Each of the 6 crystals of space group I4/mcm that contain oxygen in the table was calculated with WC in SIESTA 5.4.2, and the rows give the resulting volume per atom, lattice parameter c and minimum direct gap.

```
crystal  volume per atom (Å³)  c (Å)  minimum direct gap (eV)
SrHfO3                 13.537  8.269                      4.1
ScAlO3                  9.385  7.190                      2.7
LaLuO3                 14.400  8.417                      2.3
LuYO3                  13.637  8.217                      1.9
SrTiO3                 11.845  7.810                      1.9
LuScO3                 13.033  8.026                      0.8
```

No crystal here exceeds LaLuO3 in volume per atom, which reaches 14.400 Å³, and none falls below ScAlO3, which comes to 9.385 Å³. In most pairs of crystals, the one with the larger lattice parameter c also has the larger volume per atom. The tendency does not hold for SrHfO3 compared with LuYO3. With 8.269 Å its lattice parameter c is larger than the 8.217 Å of LuYO3, while its volume per atom of 13.537 Å³ is smaller than 13.637 Å³. Averaged over the 3 crystals that contain lutetium, the volume per atom is 13.690 Å³, and over the remaining ones it is 11.589 Å³.